**Calculated elastic constant C44, lattice parameter a and elastic constant C11 for crystals of the CsCl type**

The table below lists the elastic constant C44, lattice parameter a and elastic constant C11 of 15 crystals of the CsCl type, all calculated with SevenNet-0 in SevenNet.

| crystal | C44 (GPa) | a (Å) | C11 (GPa) |
|---|---|---|---|
| BaZn | 9 | 4.12 | 26.9 |
| ThGd | 9 | 3.99 | 33.2 |
| AlCu | 22 | 2.99 | 56.4 |
| CdAg | 20 | 3.40 | 59.0 |
| LaZn | 16 | 3.76 | 64.8 |
| ZnAg | 19 | 3.19 | 83.6 |
| ScAg | 22 | 3.45 | 84.2 |
| MgAu | 29 | 3.31 | 85.6 |
| ZnCu | 38 | 2.96 | 118.4 |
| ScCu | 23 | 3.26 | 119.8 |
| InPd | 24 | 3.31 | 120.8 |
| ZrRh | 32 | 3.31 | 156.6 |
| CuPd | 78 | 3.02 | 156.9 |
| LuIr | 43 | 3.36 | 176.6 |
| InRh | 57 | 3.24 | 185.6 |

Broadly, the crystals with a higher elastic constant C44 are the ones with a higher elastic constant C11, though there are exceptions. One exception is AlCu compared with ZnAg: the elastic constant C44 of AlCu is higher (22 GPa against 19 GPa), but its elastic constant C11 is lower, at 56.4 GPa against 83.6 GPa.